Recorded below are the maximum atomic spin moment and density of states near the Fermi level of 9 crystals that contain oxygen. Every value was calculated with RPBE using VASP. Geometries were taken from a prior relaxation with PBEsol.

\begin{tabular}{lrrr}
\hline
crystal & structure & max. spin moment of an atom (μB) & DOS within 0.2 eV of the Fermi level (states/eV per atom) \\
\hline
FeRuAs2O6 & R3m & 3.706 & 0.654 \\
FeRuBi2O6 & R3 & 3.669 & 0.652 \\
FeRuSb2O6 & R3 & 3.646 & 0.642 \\
VTeO & Pmn2\_1 & 1.795 & 0.579 \\
BaTi3O6 & R32 & 0.982 & 0.529 \\
VSO & Pmn2\_1 & 0.910 & 0.461 \\
La2AlRuO6 & P4/mmm & 0.550 & 0.281 \\
La2AlFeO6 & P4/mmm & 2.230 & 0.262 \\
NbVO4 & Imm2 & 1.582 & 0.173 \\
\hline
\end{tabular}

FeRuAs2O6 shows the largest maximum atomic spin moment in the table (3.706 μB), La2AlRuO6 the smallest (0.550 μB). On the whole, the density of states near the Fermi level is higher where the maximum atomic spin moment is larger.

A departure from this is found for La2AlFeO6 and BaTi3O6. Although the maximum atomic spin moment of La2AlFeO6 is larger (2.230 μB versus 0.982 μB), its density of states near the Fermi level is lower (0.262 states/eV per atom versus 0.529 states/eV per atom). A further exception is NbVO4: its maximum atomic spin moment of 1.582 μB is larger than the 0.910 μB of VSO, yet its density of states near the Fermi level of 0.173 states/eV per atom is lower than the 0.461 states/eV per atom of VSO. Dividing the table by whether the crystals contain iron gives a mean maximum atomic spin moment of 3.313 μB for the 4 that do and 1.164 μB for those that do not.